**Table of minimum direct gap and electron affinity for films that contain tin**

For 7 films that contain tin, the minimum direct gap and electron affinity were calculated with r2SCAN+rVV10, using the unnamed code, and are collected in the following table.

| crystal | crystal structure | film | minimum direct gap (eV) | electron affinity (eV) |
|---|---|---|---|---|
| BeCdSn2P4(100) | I-4 | 14.2 Å | 0.310 | 4.733 |
| HfSnO4(010) | Cmmm | 6.9 Å | 3.376 | 4.572 |
| ZnSnAsP(010) | Cc | 4.1 Å | 1.564 | 4.231 |
| SnPb2Te2Se(10-10) | P-3m1 | 11.8 Å | 0.588 | 3.999 |
| CaSnO3(11-20) | R-3 | 11.0 Å | 2.899 | 3.679 |
| Si2Sn(11-20) | P3m1 | 8.3 Å, H-capped | 1.380 | 3.386 |
| Ba4CdHgSn2(10-10) | R-3m | 3.5 Å | 0.569 | 2.347 |

Within this table, the minimum direct gap gives no clear indication of the electron affinity. The minimum direct gap ranges from 0.310 eV for BeCdSn2P4(100) to 3.376 eV for HfSnO4(010).